### Computed effective electron mass and band gap for a set of crystals of space group Cmmm that contain oxygen

This entry collects effective electron mass and band gap for 6 crystals of space group Cmmm that contain oxygen. The values come from LDA (VWN) calculations carried out in FLEUR MaX-R8.1. The crystal structures were relaxed beforehand with PBEsol. The mean atomic mass is not a calculated result but follows directly from the formula. Band gaps calculated with LDA (VWN) are usually smaller than measured ones.

| crystal | mean atomic mass (u) | electron mass (mₑ) | band gap (eV) |
|---|---|---|---|
| HfGeO4 | 52.5 | 0.3 | 1.532 |
| Mg3ZnS2O2 | 29.3 | 0.4 | 2.125 |
| ZrGeO4 | 38.0 | 0.4 | 1.290 |
| ZrTeO4 | 47.1 | 0.4 | 1.202 |
| TiSiO4 | 23.3 | 0.8 | 1.020 |
| GeTeO4 | 44.0 | 0.8 | 0.453 |

Mg3ZnS2O2 has the largest band gap in the table, at 2.125 eV, while GeTeO4 has the smallest, at 0.453 eV. There is a broad tendency for the effective electron mass to fall as the band gap rises, with some exceptions. Mg3ZnS2O2 and HfGeO4 run against this trend. The band gap of Mg3ZnS2O2 is larger (2.125 eV versus 1.532 eV), while its effective electron mass is larger (0.4 mₑ versus 0.3 mₑ).